# The outward shift of the neighbours, defect formation energy and maximum shift of a host atom of point defects in crystals that contain phosphorus

The 9 point defects in crystals that contain phosphorus in the following table are characterised by their outward shift of the neighbours, defect formation energy and maximum shift of a host atom, each value being the result of a calculation with PET-OMat-S in UPET.

```json
[
  {"crystal": "GaAlP2", "crystal structure": "R3m", "defect": "Al-on-Ga antisite, cell of 28 atoms", "mean outward shift of neighbours (Å)": -0.01, "defect formation energy (eV)": -0.41, "max. shift of a host atom (Å)": 0.01},
  {"crystal": "Al2In2BiP3", "crystal structure": "Pm", "defect": "Bi-on-In antisite (next to 1 Bi and 3 P), cell of 32 atoms", "mean outward shift of neighbours (Å)": 0.19, "defect formation energy (eV)": 1.53, "max. shift of a host atom (Å)": 0.24},
  {"crystal": "In7As6P", "crystal structure": "R3", "defect": "P-on-In antisite (site 2 of 3), cell of 28 atoms", "mean outward shift of neighbours (Å)": -0.18, "defect formation energy (eV)": 1.81, "max. shift of a host atom (Å)": 0.20},
  {"crystal": "In2AsP", "crystal structure": "P3m1", "defect": "P vacancy (site 2 of 2), cell of 31 atoms", "mean outward shift of neighbours (Å)": -0.10, "defect formation energy (eV)": 2.14, "max. shift of a host atom (Å)": 0.23},
  {"crystal": "AlInSbP", "crystal structure": "P3m1", "defect": "Al-on-P antisite, cell of 36 atoms", "mean outward shift of neighbours (Å)": 0.10, "defect formation energy (eV)": 2.40, "max. shift of a host atom (Å)": 0.24},
  {"crystal": "Al2AsP", "crystal structure": "R3m", "defect": "P-on-Al antisite (next to 3 As and 1 P), cell of 64 atoms", "mean outward shift of neighbours (Å)": 0.00, "defect formation energy (eV)": 2.42, "max. shift of a host atom (Å)": 0.04},
  {"crystal": "CoP3", "crystal structure": "Im-3", "defect": "P-on-Co antisite, cell of 32 atoms", "mean outward shift of neighbours (Å)": 0.12, "defect formation energy (eV)": 3.78, "max. shift of a host atom (Å)": 0.13},
  {"crystal": "Al6AsP5", "crystal structure": "Pmm2", "defect": "P vacancy (site 2 of 3), cell of 23 atoms", "mean outward shift of neighbours (Å)": -0.13, "defect formation energy (eV)": 3.88, "max. shift of a host atom (Å)": 0.28},
  {"crystal": "AlGa3AsP3", "crystal structure": "R3m", "defect": "Ga vacancy (site 3 of 3), cell of 31 atoms", "mean outward shift of neighbours (Å)": -0.07, "defect formation energy (eV)": 4.07, "max. shift of a host atom (Å)": 0.17}
]
```

The maximum shift of a host atom and the defect formation energy of these crystals do not appear to be related in any clear way. Of the crystals listed, the Ga vacancy in AlGa3AsP3 has the highest defect formation energy, 4.07 eV, and the Al-on-Ga antisite in GaAlP2 the lowest, at -0.41 eV.

The defect energies assume neutral defects and atoms exchanged with the pure elements.